This page collects the band gaps of 8 crystals that contain lead, as calculated with WC in FLEUR. The crystal structures were relaxed beforehand with PBEsol. The mean atomic mass depends only on the formula, so it is not an outcome of the calculations.

| crystal | band gap (eV) | mean atomic mass (u) |
|---|---|---|
| PbZrO3 (Amm2) | 2.59 | 69.3 |
| TiPbSO2 (Pmm2) | 0.57 | 63.8 |
| Pb6Te3Se2S (C2/m) | 0.40 | 151.3 |
| Pb4TeSeS2 (Pm) | 0.36 | 137.4 |
| CdPb3Se4 (R-3m) | 0.32 | 131.2 |
| SnPbC2 (P3m1) | 0.00 | 87.5 |
| SnPbSO2 (I4mm) | 0.00 | 78.0 |
| CdFeNiPb (P4mm) | 0.00 | 108.5 |

Taking only the 3 crystals that contain oxygen, the mean band gap is 1.05 eV. For the others it is 0.22 eV. Knowing the band gap of a crystal in this table tells one little about its mean atomic mass.